I calculated the density and bulk modulus for 10 crystals that contain arsenic with PBEsol+D3(BJ), using VASP, and list the results below.

| crystal | density (g/cm³) | bulk modulus (GPa) |
|---|---|---|
| TlAs (zinc blende) | 7.9 | 51.05 |
| In4SbAs3 (P-43m) | 5.8 | 56.17 |
| Ga4SbAs3 (P-43m) | 5.6 | 70.14 |
| GaAs (zinc blende) | 5.5 | 74.87 |
| Sr3BiAs (Pm-3m) | 4.9 | 33.71 |
| Al4SbAs3 (P-43m) | 4.0 | 70.95 |
| MgGeAsP (I2_12_12_1) | 3.7 | 66.67 |
| Al4As3P (P-43m) | 3.5 | 80.31 |
| Al4As3P (Amm2) | 3.5 | 80.19 |
| Al4AsP3 (P-43m) | 2.8 | 87.56 |

As a rule, a higher bulk modulus goes with a lower density here, with some exceptions. GaAs and MgGeAsP go against this: GaAs has the higher bulk modulus of the two (74.87 GPa against 66.67 GPa), yet its density is higher (5.5 g/cm³ against 3.7 g/cm³). The series Al4SbAs3 4.0 g/cm³, Ga4SbAs3 5.6 g/cm³, In4SbAs3 5.8 g/cm³ changes only one element, down the group, and the density increases each time.